Each of the 16 crystals of three elements in the table was calculated with PBEsol in the unnamed plane-wave code, and the columns give the Debye temperature and Young's modulus that came out.

<table>
<tr><th>crystal</th><th>elastic Debye temperature (K)</th><th>Young's modulus (GPa)</th></tr>
<tr><td>Cs3RbH4 (Pm-3m)</td><td>160</td><td>18.65</td></tr>
<tr><td>Mg3Te2Se (P3m1)</td><td>197</td><td>33.82</td></tr>
<tr><td>HfMoO5 (Pmc2_1)</td><td>209</td><td>32.74</td></tr>
<tr><td>InCuSn (half-Heusler)</td><td>217</td><td>67.56</td></tr>
<tr><td>Zn2TeSe (P-4m2)</td><td>245</td><td>67.69</td></tr>
<tr><td>Cd4S3O (Pm-3m)</td><td>313</td><td>102.98</td></tr>
<tr><td>MnRu5Sn6 (C2/m)</td><td>332</td><td>171.37</td></tr>
<tr><td>TiAl2Pt (P3m1)</td><td>346</td><td>140.73</td></tr>
<tr><td>NbTlO4 (P2/c)</td><td>350</td><td>126.15</td></tr>
<tr><td>Al2CuAg (P-6m2)</td><td>352</td><td>112.87</td></tr>
<tr><td>Al3Ru3W2 (P-6m2)</td><td>356</td><td>196.87</td></tr>
<tr><td>MgBi2O6 (Pmn2_1)</td><td>384</td><td>140.55</td></tr>
<tr><td>TaMoAs4 (P2/m)</td><td>404</td><td>230.17</td></tr>
<tr><td>GdGa3O6 (C2/m)</td><td>445</td><td>154.49</td></tr>
<tr><td>WMoC (I4_1md)</td><td>544</td><td>476.76</td></tr>
<tr><td>TiVO4 (Pnc2)</td><td>691</td><td>239.61</td></tr>
</table>

Most crystals with a higher Young's modulus also show a higher Debye temperature, but this holds as a tendency rather than a rule. Compare MnRu5Sn6 with Al2CuAg. Although MnRu5Sn6 has a higher Young's modulus (171.37 GPa versus 112.87 GPa), its Debye temperature is lower (332 K versus 352 K). A further exception is Al3Ru3W2 compared with GdGa3O6: Al3Ru3W2 has the higher Young's modulus (196.87 GPa against 154.49 GPa), yet its Debye temperature is lower (356 K against 445 K). TiVO4 has the highest Debye temperature in the table, at 691 K, and Cs3RbH4 has the lowest Debye temperature, at 160 K.